Maximum shift of a host atom, outward shift of the neighbours and defect formation energy of point defects in crystals that contain hafnium

MACE 0.3.16 was used to calculate maximum shift of a host atom, outward shift of the neighbours and defect formation energy at the MACE-MPA-0 level for 10 point defects in crystals that contain hafnium, and the table reports the values obtained.

| crystal | crystal structure | defect | max. shift of a host atom (Å) | mean outward shift of neighbours (Å) | defect formation energy (eV) |
|---|---|---|---|---|---|
| Zr2HfTiN4 | Pmm2 | Zr-on-Hf antisite, cell of 32 atoms | 0.046 | 0.040 | 0.3 |
| ZrHfTi2O8 | I-4m2 | Zr-on-Ti antisite (site 2 of 2), cell of 36 atoms | 0.138 | 0.126 | 0.8 |
| Zr2HfTiO8 | I-42m | Ti-on-Zr antisite, cell of 48 atoms | 0.174 | -0.174 | 1.3 |
| Hf3MoC4 | R-3m | C vacancy (next to 6 Hf), cell of 31 atoms | 0.097 | 0.084 | 1.4 |
| Hf7TiC4N4 | Pmm2 | C vacancy (next to 4 Hf and 2 Ti), cell of 31 atoms | 0.180 | 0.098 | 2.0 |
| HfAl2 | P6_3/mmc | Hf-on-Al antisite (site 1 of 2), cell of 36 atoms | 0.076 | 0.048 | 2.2 |
| HfTi2Nb2N5 | C2/m | N vacancy (next to 2 Hf, 1 Nb and 3 Ti), cell of 29 atoms | 0.093 | 0.051 | 2.4 |
| HfGeO4 | P6_3mc | O vacancy (site 2 of 2), cell of 35 atoms | 0.481 | -0.344 | 4.5 |
| HfNb2VC4 | R3m | V vacancy, cell of 31 atoms | 0.088 | 0.082 | 5.1 |
| HfZn2SnO6 | R3 | Sn-on-Hf antisite, cell of 40 atoms | 0.151 | 0.010 | 5.7 |

Maximum shift of a host atom ranges from 0.046 Å for the Zr-on-Hf antisite in Zr2HfTiN4 to 0.481 Å for the O vacancy in HfGeO4. The values of defect formation energy and maximum shift of a host atom in the table are not related in a clear way. Splitting the table into the 4 crystals that contain oxygen and the remainder gives mean maximum shifts of a host atom of 0.236 Å and 0.097 Å, respectively.

Conditions: neutral defects. Reference for exchanged atoms: the pure elements.